The table below lists the effective electron mass, band gap and effective hole mass of 12 crystals that contain nitrogen, which I calculated with PBEsol in SIESTA. The mean atomic mass needs no calculation beyond the formula itself.

```
crystal	structure	electron mass (mₑ)	band gap (eV)	hole mass (mₑ)	mean atomic mass (u)
Al7BN8	Cm	0.452	4.1	0.8	19.5
YScAl3N5	Imm2	0.350	0.9	0.4	28.5
SiGe3N4O2	P1	0.424	3.1	2.1	33.4
ScAl2InN4	P3m1	0.276	1.8	0.7	33.7
InBN2	P-4m2	0.173	0.9	0.3	38.4
Y2AlGa3N6	P1	0.666	2.4	1.2	41.5
NaSbN2	R-3m	0.167	1.3	1.7	43.2
YSc2InN4	P2/m	0.258	0.7	0.4	43.7
YGaN2	P-4m2	0.226	0.4	1.4	46.7
ScInN2	P-3m1	0.175	1.1	0.3	46.9
In2BN3	Cmc2_1	0.183	1.1	0.8	47.1
GeSn5N8	R-3m	0.094	0.3	0.8	55.6
```

The effective electron mass ranges from 0.094 mₑ for GeSn5N8 to 0.666 mₑ for Y2AlGa3N6. As a rule in this table, a higher mean atomic mass goes together with a smaller effective electron mass. I note Y2AlGa3N6 against YScAl3N5 as an exception: the mean atomic mass is 41.5 u vs. 28.5 u, so the mean atomic mass of Y2AlGa3N6 is higher, while its effective electron mass, 0.666 mₑ, is larger than the 0.350 mₑ I get for YScAl3N5. I split the table: the 4 crystals that contain aluminium average 0.436 mₑ in effective electron mass, the remaining ones 0.212 mₑ.

These are calculated results only. They do not show whether all the crystals can be made, and some have never existed except on paper.